For this screening we calculated the volume per atom, effective hole mass and effective electron mass of 11 crystals that contain gallium using r2SCAN as implemented in VASP 6.6.1, and the results are collected in the table.

```
crystal,volume per atom (Å³),hole mass (mₑ),electron mass (mₑ)
ScGaBN3 (P-3m1),10.76,1.1,0.915
Mg4Ga2Ag2Se7S (Pm),25.14,0.7,0.185
YGa3InN5 (Imm2),11.19,0.5,0.366
Zn2GaAgS4 (Ama2),20.61,0.5,0.181
Sc2Al2GaN5 (C2/m),9.82,0.5,0.451
Al2GaIn5N8 (Cm),13.64,0.4,0.125
AlGaInBP4 (Pm),19.13,0.3,0.448
Al4GaSb2As3 (R3m),25.45,0.2,0.095
AlGa2In2As3P2 (Cm),23.85,0.2,0.082
Ga3InAs4 (I-42m),24.11,0.1,0.037
Al2Ga3In4BSb10 (C2),30.15,0.1,0.032
```

- For the 3 entries that contain arsenic, the mean effective hole mass comes to 0.2 mₑ, while the remaining crystals average 0.5 mₑ.
- Crystals with a larger effective hole mass mostly have a larger effective electron mass as well, though the trend is not strict.
- Not every crystal fits, though. Zn2GaAgS4 has an effective hole mass of 0.5 mₑ against 0.3 mₑ for AlGaInBP4, but its effective electron mass, at 0.181 mₑ, is smaller than the 0.448 mₑ of AlGaInBP4.
- We also see an exception in Mg4Ga2Ag2Se7S compared with Sc2Al2GaN5. At 0.7 mₑ, Mg4Ga2Ag2Se7S has a larger effective hole mass than Sc2Al2GaN5 (0.5 mₑ), but a smaller effective electron mass (0.185 mₑ against 0.451 mₑ).